The table lists the distance to the site's neighbours and change in volume per atom of 16 point defects in crystals that contain iron, calculated with PET-OMat-S in UPET 0.3.1.

| crystal | crystal structure | defect | mean distance to neighbours (Å) | change in volume (%) |
|---|---|---|---|---|
| SrFeO2 | P4/mmm | 25% P | 2.4390 | 28.0 |
| FeCo4Ni3 | P3m1 | 25% Ga | 2.5404 | 4.3 |
| FeCo7 | P4/mmm | 3.57% Au | 2.5791 | 2.1 |
| MgFe2SnO6 | R3 | Na-doped, cell of 40 atoms | 2.2881 | 1.1 |
| Fe3C | Pnma | 25% B | 2.0639 | 1.0 |
| Fe5Co4Ni | Cmmm | 10% Mn | 2.4747 | 0.6 |
| Fe2Co3Cu3 | P4mm | 8.33% Zn | 2.5535 | 0.5 |
| FeNi3Pt2 | P4/mmm | 12.5% Ag | 2.6902 | 0.4 |
| FeCoB2 | Amm2 | Mn-doped, cell of 24 atoms | 2.1294 | 0.4 |
| Fe5Co3 | Im-3m | Ni-doped, cell of 32 atoms | 2.4789 | 0.1 |
| FePt3 | P4/mmm | Pd-doped, cell of 32 atoms | 2.7612 | -0.1 |
| MnFe3Ni4 | I4/mmm | 16.7% Cr | 2.5159 | -0.1 |
| TaFeNiPt | P4mm | 25% Pd | 2.7780 | -0.1 |
| FePd3 | Cu3Au type | 12.5% Ni | 2.7497 | -0.4 |
| Fe2Ni | I4/mmm | 25% Co | 2.5250 | -1.0 |
| Fe2TeO6 | P4_2/mnm | Se-doped, cell of 36 atoms | 1.8564 | -1.6 |

A clear connection between the distance to the site's neighbours and the change in volume per atom is not apparent in these data. Although the distance to the site's neighbours is almost equal for SrFeO2 with 25% P and Fe5Co4Ni with 10% Mn (2.4390 Å against 2.4747 Å), the change in volume per atom differs clearly, at 28.0 % and 0.6 %. Values of the change in volume per atom range from -1.6 % for Se-doped Fe2TeO6 to 28.0 % for SrFeO2 with 25% P.